The table lists 14 crystals of space group Pmm2. For each one it gives the Debye temperature and volume per atom. All values were calculated with MACE-MPA-0 in MACE 0.3.16.

```
crystal,elastic Debye temperature (K),volume per atom (Å³)
TaCd2SbAs4,122,28.72
AlAg6Sb,181,18.65
Zn3CdTe2SeS,218,27.33
AlGa2InSb4,224,31.26
MgCdSeS,227,26.66
Ni3Ag3Sn2,235,16.12
Zn4Te2SeS,241,25.81
Ti2TaNbCu2Ru2,290,15.04
Co2AgIr,309,13.89
Zn2Cd2GeSnO8,394,12.81
MnFe2Ni6Pt3,404,12.62
TaCo5CuRu,407,12.20
Ti2Al3Rh,443,15.39
TiVSi2,485,13.68
```

Sort the crystals by Debye temperature, and the volume per atom mostly falls as you go. Not every crystal fits. Ti2Al3Rh has a higher Debye temperature than Zn2Cd2GeSnO8, 443 K against 394 K. Yet its volume per atom is larger, 15.39 Å³ against 12.81 Å³.